Calculated surface energy, ionisation energy, electron affinity and band gap for films that contain magnesium

The table covers 13 films that contain magnesium. For each one it lists the surface energy, ionisation energy, electron affinity and band gap, as calculated in GPAW with PBEsol.

```
crystal          crystal structure    film  surface energy (J/m²)  ionisation energy (eV)  electron affinity (eV)  band gap (eV)
MgZnCdO3(11-20)               P3m1   9.3 Å                  1.530                   5.143                     4.5            0.7
MgGeSe3(11-20)                 R3c   9.9 Å                  0.101                   5.186                     4.3            0.9
Mg3Te2S(11-20)               P-3m1   8.0 Å                  0.520                   4.937                     3.8            1.2
MgZn5O6(100)                    C2  14.5 Å                  1.067                   6.135                     4.9            1.3
MgPbO2(100)                 P4/nmm   6.0 Å                  0.765                   4.708                     3.1            1.6
Mg2CdO3(100)                  C2/m  13.2 Å                  0.699                   4.767                     3.1            1.7
MgCdSe2(110)                 I-42d   4.2 Å                  0.364                   6.090                     3.7            2.4
MgV2O6(110)                   C2/m   9.8 Å                  0.583                   7.443                     5.0            2.5
MgZn3S4(11-20)                P3m1   5.7 Å                  0.529                   6.205                     3.3            2.9
MgO(10-10)                wurtzite  11.4 Å                  1.393                   5.473                     2.6            2.9
MgTa2O6(100)              P4_2/mnm   4.7 Å                  1.171                   8.049                     4.7            3.4
MgSiO3(100)                   Pnma   9.9 Å                  1.572                   6.363                     2.9            3.5
CsMgCl3(10-10)            P6_3/mmc  18.7 Å                  0.104                   6.229                     1.1            5.2
```

Knowing the surface energy of a crystal here tells you little about its band gap. The highest surface energy in the table belongs to MgSiO3(100), at 1.572 J/m², and the lowest to MgGeSe3(11-20), at 0.101 J/m².